**The lattice parameter c and Young's modulus of crystals of space group Cc that contain arsenic**

The following table gathers 17 crystals of space group Cc that contain arsenic. For each of them, the lattice parameter c and Young's modulus were obtained by calculation with PET-OMat-S in UPET 0.3.1.

| crystal | c (Å) | Young's modulus (GPa) |
|---|---|---|
| CdAgAsS3 | 7.866 | 35.1 |
| CdPbAsP | 7.541 | 51.1 |
| Al3Sb2As | 7.406 | 79.4 |
| In3AsP2 | 7.387 | 75.4 |
| CdSnAsP | 7.342 | 66.8 |
| AlGaInAs3 | 7.204 | 82.4 |
| AlTlAsP | 7.173 | 78.3 |
| GaIn2AsP2 | 7.165 | 84.7 |
| ZnSnAsP | 7.136 | 83.9 |
| In5AsP3N | 7.086 | 79.7 |
| AlGa2As3 | 7.035 | 97.5 |
| Ga2InAsP2 | 6.983 | 96.3 |
| ScAlAsP | 6.982 | 43.7 |
| Al3As2P | 6.924 | 104.5 |
| Al3AsP2 | 6.833 | 111.2 |
| ZnSiAsP | 6.635 | 120.0 |
| Nb3AsP2 | 6.284 | 249.3 |

The largest lattice parameter c in the table belongs to CdAgAsS3 (7.866 Å), the smallest to Nb3AsP2 (6.284 Å). A higher Young's modulus mostly goes together with a smaller lattice parameter c in this table, although some crystals depart from this. AlGaInAs3 is an exception: its Young's modulus is higher than that of ScAlAsP (82.4 GPa against 43.7 GPa), yet its lattice parameter c is larger, 7.204 Å against 6.982 Å. Taking the 3 crystals that contain cadmium on their own, we find a mean lattice parameter c of 7.583 Å. For the remaining crystals the mean is 7.017 Å.